How point defects in crystals that contain oxygen compare in density of states near the Fermi level and maximum atomic spin moment

The table below lists the density of states near the Fermi level and maximum atomic spin moment of 6 point defects in crystals that contain oxygen, all calculated with PBE in CP2K 2026.2. Before these calculations, PBEsol relaxes the crystal structures.

| crystal | crystal structure | defect | DOS within 0.4 eV of the Fermi level (states/eV per atom) | max. spin moment of an atom (μB) |
|---|---|---|---|---|
| ZrRuPb2O6 | I4mm | 16.7% N | 0.40 | 0.0 |
| SrRuO3 | Imma | 16.7% N | 0.35 | 0.0 |
| LiOsO3 | R-3c | Ni-doped, cell of 40 atoms | 0.64 | 0.0 |
| Sr2TiReO6 | Fm-3m | Ca-doped, cell of 40 atoms | 0.34 | 1.0 |
| CrO2 | P4_2/mnm | O interstitial, cell of 25 atoms | 0.30 | 2.4 |
| Co2CuBiO4 | C2/m | Mn-doped, cell of 32 atoms | 0.29 | 3.8 |

Where the maximum atomic spin moment is larger, the density of states near the Fermi level tends to be lower.